## A table of volume per atom and density of states near the Fermi level for crystals of three elements

Using tblite 0.8.0 with GFN1-xTB, we calculated the volume per atom and density of states near the Fermi level of 6 crystals of three elements. The results are tabulated here.

```
crystal  structure  volume per atom (Å³)  DOS within 0.2 eV of the Fermi level (states/eV per atom)
NbMoS4       P-6m2                  17.0                                                       0.74
NbMoS4        P2/m                  17.0                                                       0.75
SiGe5C2       P3m1                  19.2                                                       0.54
Si3GeC4         Pm                  15.0                                                       0.35
AlB4As5       Fmm2                  15.9                                                       0.33
Si3Ge2C       Imm2                  18.2                                                       0.05
```

We find the smallest volume per atom for Si3GeC4, 15.0 Å³, and the largest for SiGe5C2, 19.2 Å³. In this set, volume per atom and density of states near the Fermi level appear unrelated.